**C-axis Drude plasma energy and c-axis phonon-limited resistivity at 300 K for a set of crystals of space group I4/mmm**

The c-axis Drude plasma energy and c-axis phonon-limited resistivity at 300 K given here for 12 crystals of space group I4/mmm are calculated values, obtained with PBEsol in the unnamed code.

```
crystal   c-axis Drude plasma energy (eV)  c-axis phonon-limited resistivity at 300 K (μΩ cm)
Li2PdH2                              1.08                                               96.21
Li2YB2C                              2.69                                               63.95
LaCo2B2                              4.53                                               15.64
ZrGa3                                4.81                                               13.74
LaIr2Si2                             5.12                                               13.15
LaPt2B2C                             5.24                                               25.28
HfRu2Si2                             6.03                                               14.35
Cu2Pd                                7.07                                                2.06
Cu3Sn                                7.44                                                6.19
InCuPd2                              8.45                                                2.34
Al3Ag                                9.80                                                6.80
Al3Cu                               10.04                                                5.31
```

A general tendency is observed for the c-axis phonon-limited resistivity at 300 K to fall as the c-axis Drude plasma energy rises. An exception is formed by Al3Ag and Cu2Pd: Al3Ag has the higher c-axis Drude plasma energy (9.80 eV against 7.07 eV), yet its c-axis phonon-limited resistivity at 300 K is higher (6.80 μΩ cm against 2.06 μΩ cm).

The highest c-axis Drude plasma energy in the table is found for Al3Cu (10.04 eV), the lowest for Li2PdH2 (1.08 eV). Crystals that contain copper, 4 in number, average 8.25 eV in c-axis Drude plasma energy, while the remaining crystals average 4.91 eV.